# Crystals of two elements: calculated c-axis product of resistivity and mean free path and density of states near the Fermi level

Listed below are 8 crystals of two elements together with their c-axis product of resistivity and mean free path and density of states near the Fermi level, as calculated with LDA (VWN) in FLEUR. The geometries used here come from an earlier relaxation with PBEsol.

| crystal | c-axis product of resistivity and mean free path (×10⁻¹⁶ Ω m²) | DOS within 0.2 eV of the Fermi level (states/eV per atom) |
|---|---|---|
| CuIr (WC type) | 7.8 | 1.2 |
| NiMo (P4/mmm) | 7.1 | 1.0 |
| MoP (WC type) | 8.8 | 0.4 |
| MoC (WC type) | 18.4 | 0.2 |
| WC (WC type) | 27.0 | 0.1 |
| CuIr (P4/mmm) | 5.4 | 1.5 |
| MoSb (WC type) | 13.7 | 0.5 |
| TiH2 (I4/mmm) | 13.5 | 0.4 |

There is a general tendency for the density of states near the Fermi level to be lower where the c-axis product of resistivity and mean free path is larger. The tendency breaks down for MoSb and MoP: MoSb has the larger c-axis product of resistivity and mean free path of the two (13.7 ×10⁻¹⁶ Ω m² against 8.8 ×10⁻¹⁶ Ω m²), yet its density of states near the Fermi level (0.5 states/eV per atom) is higher than that of MoP (0.4 states/eV per atom). In this set, no crystal exceeds WC in c-axis product of resistivity and mean free path (27.0 ×10⁻¹⁶ Ω m²), and none falls below CuIr (P4/mmm) (5.4 ×10⁻¹⁶ Ω m²).